A table of Poisson's ratio, volume per atom and bulk modulus for crystals that contain antimony

We start with 12 crystals that contain antimony. Their Poisson's ratio, volume per atom and bulk modulus were calculated with PBEsol in VASP 6.6.1, and the table shows the results.

\begin{tabular}{lrrrr}
\hline
crystal & structure & Poisson's ratio & volume per atom (Å³) & bulk modulus (GPa) \\
\hline
B6SbAsP4 & C222 & 0.15 & 12.8 & 150.77 \\
RuSbAs & Pmn2\_1 & 0.23 & 18.8 & 148.05 \\
B4SbP3 & Amm2 & 0.16 & 13.1 & 146.84 \\
YSbO4 & I4\_1/amd & 0.35 & 14.6 & 130.80 \\
Al3SbAs2 & Cmcm & 0.33 & 19.7 & 79.21 \\
Ga4SbAsP2 & Pmm2 & 0.24 & 22.6 & 70.34 \\
Be2SiSnSb3As & P1 & 0.24 & 24.5 & 60.06 \\
AlGaSbAs & Cm & 0.26 & 25.8 & 59.25 \\
AlGaIn2SbAs3 & Pmm2 & 0.28 & 26.8 & 58.19 \\
Al3GaSb3As & Amm2 & 0.27 & 27.6 & 55.69 \\
In4Sb3As & P-43m & 0.30 & 33.0 & 45.55 \\
Na2LiSb & P6\_3mc & 0.34 & 25.9 & 20.50 \\
\hline
\end{tabular}

The bulk modulus runs against the volume per atom here. In most pairs of crystals, the one with the larger volume per atom has the lower bulk modulus. One exception is worth pointing out: Al3GaSb3As has a larger volume per atom than Na2LiSb (27.6 Å³ against 25.9 Å³), but its bulk modulus is higher, 55.69 GPa compared with 20.50 GPa.

If we separate out the 3 crystals that contain phosphorus, their bulk modulus averages 122.65 GPa, against 73.03 GPa for the others. The bulk modulus is highest for B6SbAsP4 (150.77 GPa) and lowest for Na2LiSb (20.50 GPa). It should be kept in mind that these calculations cannot show whether each crystal can be made. Some exist only on paper.